**Electron affinity, ionisation energy and minimum direct gap of films with (11-20) faces**

The following values of electron affinity, ionisation energy and minimum direct gap were obtained by calculation for 9 films with (11-20) faces. All calculations used PBE as implemented in PySCF 2.15.1. Structural relaxation had been carried out earlier with PBEsol, not with the method of these calculations.

```
crystal	crystal structure	film	electron affinity (eV)	ionisation energy (eV)	minimum direct gap (eV)
K2BrCl(11-20)	R-3m	9.0 Å	1.548	5.7	4.103
Cs2BrCl(11-20)	R-3m	10.0 Å	1.286	5.3	3.977
CdS(11-20)	wurtzite	8.3 Å	4.078	6.1	1.975
TlBiS2(11-20)	R-3m	8.2 Å	3.262	4.7	1.554
CdHgS2(11-20)	–	8 Å, S at the surface	4.335	5.8	1.474
AlIn4AsP4(11-20)	R3m	8.3 Å	4.021	5.4	1.466
ZnCdHgSe3(11-20)	P3m1	6.3 Å	4.202	5.5	1.339
In3As2P(11-20)	P3m1	6.4 Å	4.443	4.9	0.822
BiSb(11-20)	R3m	6.7 Å	4.327	4.5	0.312
```

Among these crystals the electron affinity is largest for In3As2P(11-20) (4.443 eV) and smallest for Cs2BrCl(11-20) (1.286 eV). As a tendency, the crystals whose electron affinity is larger show a smaller minimum direct gap. One departure from this concerns CdHgS2(11-20) and ZnCdHgSe3(11-20). Although the electron affinity of CdHgS2(11-20) is larger, at 4.335 eV against 4.202 eV, its minimum direct gap is larger, at 1.474 eV against 1.339 eV.